Density and elastic constant C33 of crystals of three elements

The table below collects the density and elastic constant C33 for 9 crystals of three elements, computed with LDA in CP2K 2026.2.

```
crystal    structure  density (g/cm³)  C33 (GPa)
GaAlP2         P-4m2             3.32        137
Ca2BiCl         P3m1             4.11         52
Al3GaO6           R3             4.76        450
Ga2AsP           R3m             4.87        168
ZnSeO4        I4_1/a             5.08         33
In3AsP2         P3m1             5.17        124
Al2Ge2Te5      P-3m1             5.94         49
MgPbO2          P4mm             6.54         15
GeBi2I2         R-3m             7.61         38
```

- Broadly, crystals with a higher elastic constant C33 have a lower density, though not every pair follows this.
- Not every pair fits. With 450 GPa, Al3GaO6 has a higher elastic constant C33 than GaAlP2 (137 GPa), and still its density of 4.76 g/cm³ is higher than that of GaAlP2, 3.32 g/cm³.
- If you put Ga2AsP next to Ca2BiCl, you see the tendency fail again. The elastic constant C33 of Ga2AsP is higher (168 GPa against 52 GPa), but its density (4.87 g/cm³) is higher than that of Ca2BiCl (4.11 g/cm³).
- If we look down the density column, GeBi2I2 has the highest density, 7.61 g/cm³, while GaAlP2 has the lowest density, 3.32 g/cm³.
- The 3 crystals that contain gallium have a mean density of 4.32 g/cm³, and the rest a mean of 5.74 g/cm³.